This entry collects band gaps of 13 crystals of three elements. We calculated everything with HSE06, using VASP 6.6.1. All geometries had been relaxed with PBEsol before this step. The mean atomic mass is not a calculated result. It follows directly from the formula.

| crystal | band gap (eV) | mean atomic mass (u) |
|---|---|---|
| ZrSi2O6 (C2) | 7.0 | 27.04 |
| Zr3HfO8 (P-4m2) | 5.8 | 48.35 |
| ZnBeSe2 (P-4m2) | 3.6 | 58.08 |
| CsAgO (I4/mmm) | 2.8 | 85.59 |
| YInN2 (I4_1/amd) | 2.3 | 57.94 |
| Tl2ICl (Amm2) | 2.2 | 142.78 |
| Al2GaAs3 (I-4m2) | 2.1 | 58.08 |
| AlInP2 (R3m) | 2.1 | 50.94 |
| ZnSiN2 (R3m) | 2.0 | 30.37 |
| KYTe2 (R-3m) | 1.9 | 95.80 |
| B3P2N (P3m1) | 1.6 | 18.06 |
| MnZnTe2 (Pmmm) | 0.0 | 93.88 |
| Mg4GePb (P4/mmm) | 0.0 | 62.84 |

Sorting by mean atomic mass leaves the band gap column without any clear trend. Among the crystals, 3 contain oxygen. Their mean band gap is 5.2 eV, against 1.8 eV for the remaining ones.